### Maximum atomic spin moment, density and lattice parameter a of crystals with the rutile structure

Calculations with PBEsol in VASP were carried out for 8 crystals with the rutile structure. The table lists the resulting maximum atomic spin moment, density and lattice parameter a. The mean atomic mass listed was obtained from the formula of each crystal.

| crystal | mean atomic mass (u) | max. spin moment of an atom (μB) | density (g/cm³) | a (Å) |
|---|---|---|---|---|
| VO2 | 28 | 1.0 | 4.8 | 4.54 |
| PrO2 | 58 | 1.1 | 6.3 | 5.05 |
| FePb2 | 157 | 1.3 | 11.0 | 6.47 |
| NiF2 | 32 | 1.6 | 4.9 | 4.63 |
| MoO2 | 43 | 1.7 | 6.3 | 4.62 |
| CrO2 | 28 | 2.1 | 5.0 | 4.39 |
| MnF2 | 31 | 4.5 | 4.0 | 4.85 |
| EuH2 | 51 | 6.5 | 5.3 | 4.98 |

A larger lattice parameter a mostly went together with a higher mean atomic mass. MnF2 and MoO2 went against this trend. MnF2 had the larger lattice parameter a of the two (4.85 Å against 4.62 Å), yet its mean atomic mass was lower: 31 u against 43 u.